**Crystals of space group Cm that contain germanium: Debye temperature and mean nearest-neighbour distance**

Here are 10 crystals of space group Cm that contain germanium, each with its Debye temperature and mean nearest-neighbour distance. The numbers come from calculations with PBEsol, run in the unnamed code.

\begin{tabular}{lrr}
\hline
crystal & elastic Debye temperature (K) & mean nearest-neighbour distance (Å) \\
\hline
SiGe6Sn4C & 295 & 2.3072 \\
Al3GaGeSb2Te & 280 & 2.5353 \\
Zr4Si7Ge & 558 & 2.5763 \\
Ge3TeSeS & 278 & 2.6150 \\
Zr4Si3Ge5 & 469 & 2.6273 \\
WMoSiGe3 & 536 & 2.6412 \\
Sc2Ge2Te4Se & 249 & 2.7568 \\
Ge2SnTe2Se & 230 & 2.7871 \\
Ge3Sn3Te3SeS2 & 245 & 2.7953 \\
Ge3Sn3Te3Se2S & 241 & 2.8053 \\
\hline
\end{tabular}

Of all the crystals here, Zr4Si7Ge has the highest Debye temperature, at 558 K. Ge2SnTe2Se has the lowest, at 230 K. Look down the table, and a pattern appears. A larger mean nearest-neighbour distance generally goes with a lower Debye temperature. WMoSiGe3 and Al3GaGeSb2Te break the pattern. The mean nearest-neighbour distance of WMoSiGe3, 2.6412 Å, is larger than the 2.5353 Å of Al3GaGeSb2Te. Even so, its Debye temperature is higher: 536 K against 280 K.